# Formation energy, volume per atom and net spin moment per atom in a set of crystals of two elements

The table gives the formation energy, volume per atom and net spin moment per atom of 12 crystals of two elements, all of which I computed at the r2SCAN+rVV10 level using the unnamed plane-wave code.

```
crystal,structure,formation energy (eV/atom),volume per atom (Å³),net moment per atom (μB)
VTe2,P6_3/mmc,-0.409,26.2,0.3
Cr3Rh5,Amm2,-0.047,13.5,0.9
HfCo3,R-3m,-0.119,12.7,0.7
MnFe7,Fm-3m,0.118,12.3,2.9
Fe7Ni,Fm-3m,0.076,11.8,2.5
FeCo,CsCl type,-0.232,11.3,2.4
NiO2,rutile,-0.822,8.6,0.2
HfFe3,R-3m,0.084,13.9,1.6
CrTe2,CdI2 type,-0.364,26.0,0.9
Fe7Ni2,P-31m,0.037,11.6,2.3
Fe7Cu,Fm-3m,0.113,11.9,2.4
FeBr2,CdI2 type,-0.873,24.6,1.3
```

In general, the formation energy is higher where the net spin moment per atom is larger, although the trend is not strict. An exception: FeBr2 has a larger net spin moment per atom than HfCo3 (1.3 μB against 0.7 μB), yet its formation energy of −0.873 eV/atom is lower than the −0.119 eV/atom of HfCo3. The formation energy ranges from −0.873 eV/atom for FeBr2 to 0.118 eV/atom for MnFe7.